Below are calculated ionisation energy and minimum direct gap for 9 films with (100) faces. Method: LDA, program: GPAW 26.7.0. All structures come from an earlier relaxation with PBE.

| crystal | crystal structure | film | ionisation energy (eV) | minimum direct gap (eV) |
|---|---|---|---|---|
| LiP5(100) | Pna2_1 | 15.7 Å | 4.732 | 0.779 |
| CuAgAs2S2(100) | Pmn2_1 | 3.9 Å | 5.190 | 0.269 |
| Al2SeS(100) | Pmn2_1 | 7.5 Å | 5.443 | 1.286 |
| GaIn2AsP2(100) | Imm2 | 4.2 Å | 5.476 | 1.852 |
| GaInP2(100) | Pmn2_1 | 8.1 Å | 5.592 | 1.653 |
| Sr3Cd3Ge3Te8Se4(100) | – | 13 Å, Se at the surface | 5.597 | 0.667 |
| TiO2(100) | P4_2/mnm | 11.6 Å | 7.940 | 1.981 |
| SiGeO4(100) | P-42_1m | 4.4 Å | 7.995 | 3.708 |
| SiO2(100) | rutile | 16.9 Å | 8.793 | 4.493 |

The ionisation energy runs from 4.732 eV for LiP5(100) up to 8.793 eV for SiO2(100). There is a rough trend. A higher ionisation energy usually comes with a larger minimum direct gap. This does not hold for Sr3Cd3Ge3Te8Se4(100) and Al2SeS(100), though: the ionisation energy of Sr3Cd3Ge3Te8Se4(100) is higher (5.597 eV compared with 5.443 eV), yet its minimum direct gap is smaller than that of Al2SeS(100) (0.667 eV compared with 1.286 eV). Averaged over the 3 crystals that contain oxygen, the ionisation energy is 8.243 eV. For the rest it is 5.338 eV. The ionisation energy hardly differs between TiO2(100) (7.940 eV) and SiGeO4(100) (7.995 eV), yet the minimum direct gap does: 1.981 eV against 3.708 eV.